## Maximum zone-centre phonon frequency without LO shift, minimum optical phonon frequency, elastic constant C12 and longitudinal speed of sound across crystals that contain zirconium

Here we have 16 crystals that contain zirconium, and the table gives their maximum zone-centre phonon frequency without LO shift, minimum optical phonon frequency, elastic constant C12 and longitudinal speed of sound as we calculate them with SevenNet-0 in SevenNet 0.13.0.

| crystal | max. phonon at Γ, no LO shift (cm⁻¹) | min. optical phonon at Γ (cm⁻¹) | C12 (GPa) | longitudinal speed of sound (km/s) |
|---|---|---|---|---|
| Zr10Al3Sn3 (P-62m) | 267 | 51 | 85 | 4.7 |
| ZrHf2N2 (R3m) | 557 | 73 | 152 | 4.7 |
| Zr2Hf2O (P4/mmm) | 279 | -51 | 120 | 4.8 |
| Sr2ZrPbO6 (P4mm) | 702 | 26 | 69 | 5.0 |
| ZrMn2 (cubic Laves) | 252 | 97 | 158 | 5.0 |
| ZrMnAlCo (F-43m) | 303 | 129 | 125 | 5.1 |
| ZrWN (P3m1) | 480 | 99 | 147 | 5.1 |
| ZrZnO3 (R-3) | 625 | 110 | 149 | 5.8 |
| ZrWC2 (P-6m2) | 616 | 102 | 168 | 6.1 |
| ZrHfCO (P4/mmm) | 488 | 114 | 235 | 6.4 |
| Ba3Zr2HfO9 (P4/mmm) | 718 | 62 | 87 | 6.4 |
| Zr3Hf2N5 (I4/mmm) | 440 | 70 | 247 | 6.5 |
| ZrAl2PbO6 (P4/mmm) | 852 | -226 | 171 | 6.8 |
| Zr3HfO8 (R-3m) | 600 | 78 | 152 | 7.1 |
| Zr3Nb2N5 (R-3m) | 536 | 89 | 223 | 7.3 |
| Zr4TiC2N3 (I4/mmm) | 591 | 94 | 187 | 7.7 |

If we split the table, the 3 crystals that contain carbon average 6.7 km/s in longitudinal speed of sound, while the rest average 5.7 km/s. Elastic constant C12 and longitudinal speed of sound tend to move together here: a higher elastic constant C12 usually comes with a higher longitudinal speed of sound. Take ZrMn2 and Ba3Zr2HfO9. The elastic constant C12 of ZrMn2 is higher, 158 GPa against 87 GPa, but its longitudinal speed of sound, 5.0 km/s, is lower than that of Ba3Zr2HfO9, 6.4 km/s. Another pair that doesn't fit is ZrHf2N2 and ZrMnAlCo. If you put their numbers side by side, the elastic constant C12 is 152 GPa for ZrHf2N2 and 125 GPa for ZrMnAlCo, so ZrHf2N2 has the higher elastic constant C12. The longitudinal speed of sound, though, is 4.7 km/s for ZrHf2N2 and 5.1 km/s for ZrMnAlCo, which makes it lower for ZrHf2N2. Look at the phonon frequencies in this table. A negative number here stands for an imaginary frequency, and that tells us the structure is not stable in this form.